For 6 crystals that contain titanium, the table gives the formation energy and volume per atom that VASP 6.6.1 yields at the PBEsol level.

```
crystal              formation energy (eV/atom)  volume per atom (Å³)
Ba3Ti2SnO9 (P4/mmm)                     −2.9093                 13.15
BaTi2PbO6 (Imm2)                        −2.8158                 12.61
ZrTi2MoS8 (C2/m)                        −1.1923                 18.94
Ti3PtSi4 (Pm)                           −0.6638                 14.47
Ti2Cr2C3 (C2/m)                         −0.5964                 10.18
Ti2TaNbSi8 (Cm)                         −0.5535                 14.25
```

Across the table, the volume per atom gives no clear guide to the formation energy. The formation energy ranges from −2.9093 eV/atom for Ba3Ti2SnO9 to −0.5535 eV/atom for Ti2TaNbSi8.